Results for crystals that contain barium, volume per atom and density

Here are calculated values for 12 crystals that contain barium, covering volume per atom and density, obtained with PBE using VASP 6.6.1. The mean atomic mass column comes straight from the chemical formula rather than from the calculations.

| crystal | structure | volume per atom (Å³) | mean atomic mass (u) | density (g/cm³) |
|---|---|---|---|---|
| BaNa2MnP2O8 | P-3m1 | 13.2 | 30.58 | 3.9 |
| Ba3TaGa3Si2O14 | P321 | 14.6 | 47.06 | 5.4 |
| Ba2ZrO3 | P6/mmm | 19.8 | 68.98 | 5.8 |
| BaF2 | fluorite | 20.6 | 58.44 | 4.7 |
| BaGeP4 | F-43m | 22.2 | 55.64 | 4.2 |
| BaZr | CsCl type | 33.6 | 114.28 | 5.7 |
| Ba2Cu | P6/mmm | 35.6 | 112.74 | 5.3 |
| BaPb4 | P6/mmm | 38.7 | 193.23 | 8.3 |
| BaTe | CsCl type | 38.8 | 132.47 | 5.7 |
| BaBi | CsCl type | 40.9 | 173.16 | 7.0 |
| BaY | Cmcm | 43.3 | 113.12 | 4.3 |
| Ba2S | Pmma | 53.9 | 102.24 | 3.1 |

As a rough rule in this table, the mean atomic mass is higher for crystals whose density is higher, although not every pair follows it. The trend breaks for Ba3TaGa3Si2O14 relative to Ba2S, where a higher density (5.4 g/cm³ rather than 3.1 g/cm³) comes with a mean atomic mass that is lower, namely 47.06 u rather than 102.24 u. The lower density of Ba2S is explained entirely by how much room its atoms take up. Its volume per atom is 53.9 Å³, against 14.6 Å³ for Ba3TaGa3Si2O14, and since density is mean atomic mass divided by that volume, this outweighs the heavier atoms of Ba2S. Ba3TaGa3Si2O14 and Ba2Cu are close in density (5.4 g/cm³ compared with 5.3 g/cm³) while their mean atomic mass values, 47.06 u and 112.74 u, are well apart.